## Calculated values of maximum gap near the Fermi level and distance to the site's neighbours for point defects in crystals that contain nitrogen

Using the unnamed code, we computed the maximum gap near the Fermi level and distance to the site's neighbours of 8 point defects in crystals that contain nitrogen at the r2SCAN level. The results are listed in the table.

```
crystal   crystal structure                            defect  max. gap near the Fermi level (eV)  mean distance to neighbours (Å)
BN                        –  C-doped, sheet, cell of 32 atoms                               3.587                            1.511
BeSiN2               Pna2_1        Ge-doped, cell of 32 atoms                               5.754                            1.837
SiN2                   Pa-3        Zn-doped, cell of 48 atoms                               4.605                            2.006
GaAlN2                 P3m1        Se-doped, cell of 48 atoms                               2.336                            2.308
Sc3InN4              P4/mmm         O-doped, cell of 32 atoms                               0.750                            2.314
Mg2PN3               Cmc2_1                          12.5% Sb                               0.917                            2.455
YSc2InN4              I-4m2         S-doped, cell of 32 atoms                               0.989                            2.503
ScN                P6_3/mmc        Sb-doped, cell of 32 atoms                               0.338                            2.529
```

In general, the distance to the site's neighbours decreases as the maximum gap near the Fermi level increases, so that a larger maximum gap near the Fermi level mostly goes with a smaller distance to the site's neighbours. For S-doped YSc2InN4 and O-doped Sc3InN4 the trend is reversed: S-doped YSc2InN4 has the larger maximum gap near the Fermi level of the two (0.989 eV against 0.750 eV), while its distance to the site's neighbours is larger (2.503 Å against 2.314 Å). Values of the distance to the site's neighbours span the interval between 1.511 Å, found for C-doped BN, and 2.529 Å, found for Sb-doped ScN.